**Crystals of two elements: calculated band gap and effective electron mass**

The following table summarises the band gap and effective electron mass of 15 crystals of two elements, each calculated with rSCAN as implemented in GPAW 26.7.0.

\begin{tabular}{lrrr}
\hline
crystal & structure & band gap (eV) & electron mass (mₑ) \\
\hline
GeSe2 & I-42d & 1.95 & 0.709 \\
SiS2 & I-42d & 3.49 & 0.508 \\
CsH & rock salt & 2.60 & 0.463 \\
Li3As & Fm-3m & 1.57 & 0.394 \\
Rb2Se & antifluorite & 2.13 & 0.326 \\
AlP & zinc blende & 1.92 & 0.322 \\
Mg3P2 & Pn-3m & 1.39 & 0.314 \\
GaP & zinc blende & 1.91 & 0.303 \\
Si2Ge & P-3m1 & 0.75 & 0.277 \\
CdS & wurtzite & 1.59 & 0.155 \\
ZnSe & zinc blende & 1.88 & 0.125 \\
ZnTe & zinc blende & 1.80 & 0.112 \\
Na3Sb & P6\_3/mmc & 0.84 & 0.106 \\
CdSe & wurtzite & 1.06 & 0.094 \\
CdTe & zinc blende & 1.13 & 0.088 \\
\hline
\end{tabular}

Of all entries, GeSe2 shows the largest effective electron mass, at 0.709 mₑ, while CdTe shows the smallest effective electron mass, at 0.088 mₑ. In most cases, a larger band gap goes together with a larger effective electron mass. The trend does not hold for GaP and Li3As. Although GaP has the larger band gap of the two (1.91 eV against 1.57 eV), its effective electron mass is smaller than that of Li3As (0.303 mₑ against 0.394 mₑ). Averaged over the 3 crystals that contain cadmium, the effective electron mass is 0.112 mₑ. For the others, the mean is 0.330 mₑ.